# Computed band gaps for crystals that contain nitrogen

For 10 crystals that contain nitrogen, the band gaps were obtained from PBE calculations in GPAW 26.7.0 and are collected in the following table. Prior to these calculations, all structures were relaxed at the PBEsol level. The values of the mean atomic mass follow from the formula of each crystal and are not computed quantities.

```
crystal,structure,band gap (eV),mean atomic mass (u)
Hf4BS2N,P-3m1,0.00,100.4
Zr3HfN4,P-3m1,0.00,63.5
Ga3In2As2N3,C2,0.00,63.1
AlGaIn4N6,Pm,0.18,53.3
LaSc4InN6,C2/m,0.93,43.1
AlGa5N6,P31m,2.40,38.3
HfSi3Ge2N8,Cm,1.58,37.1
Al7InN8,P4/mmm,2.30,26.0
InB3N4,P-43m,3.45,25.4
LiSiNO,Pca2_1,5.51,16.3
```

A larger band gap is generally accompanied by a lower mean atomic mass, although the trend is not strict. A deviation is observed for AlGa5N6 compared with HfSi3Ge2N8. Its band gap is larger (2.40 eV against 1.58 eV), but its mean atomic mass (38.3 u) is higher than that of HfSi3Ge2N8 (37.1 u). For the 3 crystals that contain hafnium, the band gap averages 0.53 eV, against 2.11 eV for all other entries.